Crystals of two elements: calculated basal-plane product of resistivity and mean free path and elastic constant C44

The table lists the basal-plane product of resistivity and mean free path and elastic constant C44 of 12 crystals of two elements, which we calculate with PBEsol in VASP.

\begin{tabular}{lrrr}
\hline
crystal & structure & basal-plane product of resistivity and mean free path (×10⁻¹⁶ Ω m²) & C44 (GPa) \\
\hline
MoGe & WC type & 24.4 & 184.62 \\
Ta2Si & I4/mcm & 19.5 & 135.56 \\
ScSe & NiAs type & 17.9 & 80.86 \\
TiAs & NiAs type & 16.9 & 126.67 \\
VGa2 & P6/mmm & 16.4 & 90.02 \\
Ga3Pt2 & P-3m1 & 14.4 & 49.17 \\
Pd5Mo & P-62m & 12.5 & 40.70 \\
CuW & P4/nmm & 10.4 & 48.94 \\
NaCu2 & P6/mmm & 9.7 & 23.79 \\
SrGe4 & I4/mmm & 8.8 & 6.64 \\
MgAu & CsCl type & 8.6 & 58.60 \\
CuIr & WC type & 5.8 & 62.17 \\
\hline
\end{tabular}

- The basal-plane product of resistivity and mean free path ranges from 5.8 ×10⁻¹⁶ Ω m² for CuIr to 24.4 ×10⁻¹⁶ Ω m² for MoGe.
- In most cases, a higher elastic constant C44 goes with a larger basal-plane product of resistivity and mean free path.
- The tendency does not hold for CuIr and Pd5Mo. Although CuIr has the higher elastic constant C44 of the two, 62.17 GPa against 40.70 GPa, its basal-plane product of resistivity and mean free path of 5.8 ×10⁻¹⁶ Ω m² is smaller than the 12.5 ×10⁻¹⁶ Ω m² of Pd5Mo.
- The tendency fails for MgAu and CuW too. Here MgAu reaches the higher elastic constant C44 (58.60 GPa against 48.94 GPa), and yet the basal-plane product of resistivity and mean free path of MgAu is smaller than that of CuW, at 8.6 ×10⁻¹⁶ Ω m² compared with 10.4 ×10⁻¹⁶ Ω m².
- For the remaining crystals the mean basal-plane product of resistivity and mean free path is 15.5 ×10⁻¹⁶ Ω m², while for the 3 that contain copper it is 8.6 ×10⁻¹⁶ Ω m².